Calculations with PET-OMat-S in UPET 0.3.1 gave the elastic constant C44, elastic constant C11 and transverse speed of sound of 14 crystals of space group I4/m, which are listed in the table.

| crystal | C44 (GPa) | C11 (GPa) | transverse speed of sound (km/s) |
|---|---|---|---|
| Tl2Te5 | 9.23 | 29.01 | 1.26 |
| AlPt4 | 56.40 | 265.55 | 1.53 |
| Cu4W | 52.57 | 211.14 | 1.71 |
| Al2TeSe4 | 20.14 | 40.52 | 2.21 |
| Pt4Mo | 136.62 | 366.65 | 2.31 |
| Fe4W | 140.45 | 219.29 | 2.61 |
| Ni4W | 134.60 | 313.37 | 2.75 |
| ZrO2 | 30.25 | 121.05 | 2.99 |
| CoNi4Si10 | 58.61 | 195.51 | 3.07 |
| AlNi4 | 116.19 | 272.36 | 3.19 |
| Nb5CN4 | 88.72 | 490.29 | 3.85 |
| Zr5CN4 | 120.20 | 451.07 | 4.48 |
| HfTi4N5 | 128.36 | 486.08 | 4.49 |
| Sc4InN5 | 143.90 | 341.27 | 5.02 |

Where the transverse speed of sound was higher, the elastic constant C11 was usually higher too. Against this, ZrO2 had a higher transverse speed of sound than AlPt4 (2.99 km/s and 1.53 km/s), while its elastic constant C11 was lower (121.05 GPa and 265.55 GPa). The mean transverse speed of sound was 4.46 km/s for the 4 crystals that contain nitrogen and 2.36 km/s for all other entries. Sc4InN5 had the highest transverse speed of sound, at 5.02 km/s, and Tl2Te5 the lowest, at 1.26 km/s.